Below are 14 crystals of three elements. Their density, mean nearest-neighbour distance and minimum direct gap were calculated with PBEsol. The program was SIESTA. The mean atomic mass is not a result of the calculations. It follows from the formula.

```
crystal,density (g/cm³),mean atomic mass (u),mean nearest-neighbour distance (Å),minimum direct gap (eV)
BaMg2Sb2 (P-3m1),4.5,86,3.0193,1.52
Pb3Se2S (Immm),8.0,135,3.0063,0.31
Ge3SnTe4 (C2/m),6.4,106,2.9765,0.22
Mg5Te4S (R3m),3.5,66,2.6950,1.86
NaZnP (P4/nmm),3.6,40,2.6357,1.06
In3AsP2 (P3m1),5.0,80,2.5748,0.19
K2PbF4 (I4/mmm),3.9,52,2.4022,3.49
LaSO (Cmce),5.4,62,2.2983,1.87
LiRhO2 (R-3m),6.3,35,2.0847,1.37
AlAgO2 (R-3m),6.7,42,2.0823,2.08
LiNbO3 (R-3c),4.6,30,1.9838,2.55
HfSiO4 (P2_1/c),7.5,45,1.8299,3.04
NbVO5 (Cm),4.1,32,1.7720,1.89
V2MoO8 (Cmm2),3.8,30,1.7351,1.12
```

- Crystals with a larger mean nearest-neighbour distance mostly have a higher mean atomic mass as well.
- An exception is NaZnP. Its mean nearest-neighbour distance of 2.6357 Å is larger than the 2.2983 Å of LaSO. Its mean atomic mass of 40 u is lower than the 62 u of LaSO.
- LiRhO2 and HfSiO4 also depart from the tendency: LiRhO2 has the larger mean nearest-neighbour distance (2.0847 Å against 1.8299 Å), yet its mean atomic mass is lower (35 u against 45 u).
- BaMg2Sb2 has the largest mean nearest-neighbour distance, with 3.0193 Å. V2MoO8 has the smallest, with 1.7351 Å.